# Crystals that contain tin: band gaps from calculations

For 6 crystals that contain tin we calculated the band gaps with LDA+U in VASP, and the table collects the results. These calculations use structures that were relaxed with a different method, PBE. Keep in mind that the mean atomic mass comes from the formula, not from the calculations.

| crystal | band gap (eV) | mean atomic mass (u) |
|---|---|---|
| Si3SnO8 (C2/m) | 3.04 | 27.58 |
| Sr2TiSnO6 (Amm2) | 2.34 | 43.78 |
| ZnSnAsP (Cc) | 0.21 | 72.50 |
| LaGeSn (I-4m2) | 0.00 | 110.08 |
| LaGdGe2Sn2 (I-4m2) | 0.00 | 113.14 |
| GdGeSn (I-4m2) | 0.00 | 116.20 |

If you sort by band gap, the mean atomic mass tends to drop as you go along. It is a tendency, not a strict rule. Group the crystals into those that contain germanium, 3 of them, and the others. The mean band gap is 0.00 eV for the first group and 1.86 eV for the second.